Let's look at 6 crystals that contain arsenic. We use UPET 0.3.1 with PET-OMAD-S to calculate their Grüneisen parameter, basal-plane thermal expansion coefficient at 300 K, Poisson's ratio and transverse speed of sound, and the table sums them up.

```
crystal   structure  Grüneisen parameter at 300 K  basal-plane thermal expansion coefficient at 300 K (×10⁻⁶/K)  Poisson's ratio  transverse speed of sound (km/s)
In4SbAs3       P3m1                           0.5                                                             6           0.3082                             1.966
K4ZnAsP         R3m                           1.3                                                            41           0.3090                             1.800
SrZn2As2      P-3m1                           1.5                                                            15           0.2488                             2.491
Al2AsP         R-3m                           1.5                                                            31           0.2974                             3.324
Mg3As2        P-3m1                           1.6                                                            17           0.3034                             2.634
NiAs      NiAs type                           2.0                                                            10           0.3641                             2.321
```

When the transverse speed of sound goes up, the Poisson's ratio mostly goes down. Not every pair follows it. Al2AsP has a transverse speed of sound of 3.324 km/s and SrZn2As2 one of 2.491 km/s, but the Poisson's ratio of Al2AsP is 0.2974, which is higher than the 0.2488 of SrZn2As2. The Poisson's ratio runs from 0.2488 for SrZn2As2 up to 0.3641 for NiAs.